Results for point defects in crystals that contain germanium: outward shift of the neighbours, maximum shift of a host atom and defect formation energy

Listed below are 12 point defects in crystals that contain germanium together with their outward shift of the neighbours, maximum shift of a host atom and defect formation energy. These quantities were computed with rev-vdW-DF2, and the calculations were run in VASP.

```
crystal      crystal structure                                                                       defect  mean outward shift of neighbours (Å)  max. shift of a host atom (Å)  defect formation energy (eV)
GeSnO2                  P4/nmm                                          Sn-on-Ge antisite, cell of 32 atoms                                   0.1                           0.08                         -0.44
GeSnSeS                     Pm                            Se-on-S antisite (next to 3 Sn), cell of 32 atoms                                   0.1                           0.09                          0.28
Ge2SeS                  Pmn2_1  S-on-Se antisite, +2.4% biaxial strain in the (010) plane, cell of 32 atoms                                  -0.1                           0.10                         -0.26
GeBiSb3Te7                P3m1                            Sb-on-Te antisite (site 7 of 7), cell of 36 atoms                                  -0.1                           0.12                          0.58
Sc2MnGeTe5                P3m1                                   Te vacancy (site 3 of 5), cell of 35 atoms                                   0.0                           0.12                          3.21
GeSb2Te3Se                 R3m                                   Sb vacancy (site 1 of 2), cell of 27 atoms                                   0.0                           0.20                          1.49
GeSe2                CdI2 type                                                 Se vacancy, cell of 26 atoms                                   0.3                           0.25                          0.31
GeBiSbSe4                    –                                   Se-on-Sb antisite, sheet, cell of 28 atoms                                   0.1                           0.26                          1.24
Ge3SnTe2Se2                R3m                            Ge-on-Te antisite (3-fold site), cell of 32 atoms                                  -0.3                           0.30                          1.33
Ge2TeS                     R3m                            Te-on-Ge antisite (6-fold site), cell of 28 atoms                                   0.2                           0.31                          1.51
Ge2BiSb3Te8                 Pm                                   Te vacancy (site 6 of 8), cell of 27 atoms                                  -0.2                           0.36                          1.50
Ge3SnS4                     Pm                                    S vacancy (site 2 of 4), cell of 31 atoms                                  -0.3                           0.43                          2.49
```

The largest maximum shift of a host atom in the table belongs to the S vacancy in Ge3SnS4, with 0.43 Å. The smallest maximum shift of a host atom is that of the Sn-on-Ge antisite in GeSnO2, with 0.08 Å. The table shows a tendency for the maximum shift of a host atom to increase along with the defect formation energy, such that crystals with a higher defect formation energy mostly have a larger maximum shift of a host atom. One deviation concerns the Te vacancy in Sc2MnGeTe5 and the Ge-on-Te antisite in Ge3SnTe2Se2. The defect formation energy is higher for the Te vacancy in Sc2MnGeTe5, at 3.21 eV against 1.33 eV, but the maximum shift of a host atom of the Te vacancy in Sc2MnGeTe5, 0.12 Å, is smaller than that of the Ge-on-Te antisite in Ge3SnTe2Se2, 0.30 Å. With defect formation energies of 1.49 eV and 1.50 eV, the Sb vacancy in GeSb2Te3Se and the Te vacancy in Ge2BiSb3Te8 are nearly alike in this respect. Their maximum shifts of a host atom, however, are 0.20 Å and 0.36 Å respectively. Only neutral defects are considered, and the energies assume that atoms are exchanged with the pure elements.